**Calculated density and lattice parameter a of crystals of space group Pa-3 that contain sulfur**

I calculated density and lattice parameter a for 7 crystals of space group Pa-3 that contain sulfur with PET-MAD-S 1.6, using UPET 0.3.1. The results are collected in the table below.

```
crystal  density (g/cm³)  a (Å)
FeS2                 5.1   5.40
SnS2                 4.8   6.34
PdS2                 5.4   5.93
IrS2                 9.1   5.72
RuS2                 6.1   5.64
OsS2                 9.4   5.64
NiS2                 4.6   5.61
```

Of all the crystals, SnS2 has the largest lattice parameter a, at 6.34 Å, and FeS2 has the smallest, at 5.40 Å. Within this set, the density does not follow the lattice parameter a in any recognizable manner. I obtain almost equal lattice parameters a for OsS2 and NiS2, 5.64 Å and 5.61 Å, yet a density of 9.4 g/cm³ for OsS2 and 4.6 g/cm³ for NiS2.